# A look at minimum direct gap, ionisation energy and electron affinity across films that contain nitrogen

We calculated minimum direct gap, ionisation energy and electron affinity for 7 films that contain nitrogen with PBEsol+D3, using SIESTA, and put the results in the table below. All structures had already been relaxed with PBEsol before these calculations.

<table>
<tr><th>crystal</th><th>crystal structure</th><th>film</th><th>minimum direct gap (eV)</th><th>ionisation energy (eV)</th><th>electron affinity (eV)</th></tr>
<tr><td>Si2GeN4(001)</td><td>P2_1/m</td><td>13.6 Å</td><td>3.1</td><td>7.154</td><td>4.06</td></tr>
<tr><td>GaAlN2(11-20)</td><td>P3m1</td><td>9.4 Å</td><td>2.4</td><td>5.820</td><td>3.43</td></tr>
<tr><td>Si3N4(0001)</td><td>P6_3/m</td><td>7.3 Å</td><td>1.8</td><td>5.732</td><td>3.98</td></tr>
<tr><td>GaN(110)</td><td>zinc blende</td><td>11.1 Å</td><td>1.7</td><td>5.722</td><td>4.09</td></tr>
<tr><td>AlB2N3(100)</td><td>I-4m2</td><td>5.4 Å</td><td>2.8</td><td>5.722</td><td>3.80</td></tr>
<tr><td>ZnGeN2(100)</td><td>Pna2_1</td><td>13.6 Å</td><td>1.2</td><td>5.435</td><td>4.26</td></tr>
<tr><td>B10Sb2P3N5(11-20)</td><td>–</td><td>7 Å, Sb at the surface</td><td>0.7</td><td>4.396</td><td>4.04</td></tr>
</table>

In most cases, a crystal with a higher ionisation energy also has a larger minimum direct gap. Si3N4(0001) and AlB2N3(100) don't follow the trend. The ionisation energy of Si3N4(0001) is 5.732 eV, that of AlB2N3(100) 5.722 eV, yet Si3N4(0001) has the smaller minimum direct gap: 1.8 eV against 2.8 eV. Si3N4(0001) and AlB2N3(100) have nearly the same ionisation energy, 5.732 eV and 5.722 eV, but their minimum direct gap differs clearly: 1.8 eV against 2.8 eV.